**Crystals of space group P-3m1 that contain selenium: densities of states near the Fermi level**

We calculated the densities of states near the Fermi level of 6 crystals of space group P-3m1 that contain selenium with LDA, using GPAW. The results are summarized in the table. These calculations start from structures that had already been relaxed with PBE+D3(BJ). The mean atomic mass in the table follows from the chemical formula alone.

| crystal | mean atomic mass (u) | DOS within 0.2 eV of the Fermi level (states/eV per atom) |
|---|---|---|
| HfPt2Se6 | 115.8 | 0.144 |
| Pt2SnSe6 | 109.2 | 0.192 |
| TaSnSe4 | 102.6 | 0.346 |
| NbSnSe4 | 87.9 | 0.382 |
| VSnSe4 | 80.9 | 0.461 |
| ReSeS | 99.1 | 0.629 |

In most cases, a crystal whose density of states near the Fermi level is higher has a lower mean atomic mass. For ReSeS and NbSnSe4, the relation is reversed. The density of states near the Fermi level of ReSeS is higher (0.629 states/eV per atom against 0.382 states/eV per atom), but its mean atomic mass is higher (99.1 u against 87.9 u). In the series VSnSe4 0.461 states/eV per atom, NbSnSe4 0.382 states/eV per atom, TaSnSe4 0.346 states/eV per atom, only one element changes, moving down its group, and the density of states near the Fermi level falls at each step.